Electron affinity, minimum direct gap and ionisation energy of films with (10-10) faces

The table below holds electron affinity, minimum direct gap and ionisation energy for 10 films with (10-10) faces. All values were calculated with LAK using VASP. Crystal structures were relaxed with PBE before these calculations.

<table>
<tr><th>crystal</th><th>crystal structure</th><th>film</th><th>electron affinity (eV)</th><th>minimum direct gap (eV)</th><th>ionisation energy (eV)</th></tr>
<tr><td>AlN(10-10)</td><td>wurtzite</td><td>8.1 Å</td><td>2.881</td><td>3.08</td><td>5.9</td></tr>
<tr><td>Mg3Te2Se(10-10)</td><td>–</td><td>12 Å, Se at the surface</td><td>3.007</td><td>3.22</td><td>6.1</td></tr>
<tr><td>Na2LiF3(10-10)</td><td>P-3m1</td><td>11.0 Å</td><td>1.286</td><td>5.92</td><td>7.2</td></tr>
<tr><td>GaN(10-10)</td><td>wurtzite</td><td>11.2 Å</td><td>3.951</td><td>2.00</td><td>5.9</td></tr>
<tr><td>ZnS(10-10)</td><td>wurtzite</td><td>6.7 Å</td><td>3.310</td><td>3.07</td><td>6.4</td></tr>
<tr><td>Pb6SeS5(10-10)</td><td>P-3m1</td><td>3.7 Å</td><td>3.449</td><td>1.36</td><td>4.7</td></tr>
<tr><td>AlP(10-10)</td><td>wurtzite</td><td>6.7 Å</td><td>3.695</td><td>2.87</td><td>6.1</td></tr>
<tr><td>LiMgP(10-10)</td><td>P-62m</td><td>11.3 Å</td><td>2.805</td><td>1.30</td><td>4.0</td></tr>
<tr><td>MgTe(10-10)</td><td>–</td><td>12 Å, Te at the surface</td><td>2.963</td><td>3.12</td><td>6.1</td></tr>
<tr><td>LuF3(10-10)</td><td>P-3m1</td><td>13.4 Å</td><td>2.084</td><td>7.64</td><td>9.5</td></tr>
</table>

Crystals with a larger minimum direct gap mostly have a higher ionisation energy as well. AlN(10-10) and AlP(10-10) go against the trend. Minimum direct gap: 3.08 eV and 2.87 eV. Ionisation energy: 5.9 eV and 6.1 eV, so the ionisation energy of AlN(10-10) is lower. Range of ionisation energy: from 4.0 eV for LiMgP(10-10) to 9.5 eV for LuF3(10-10).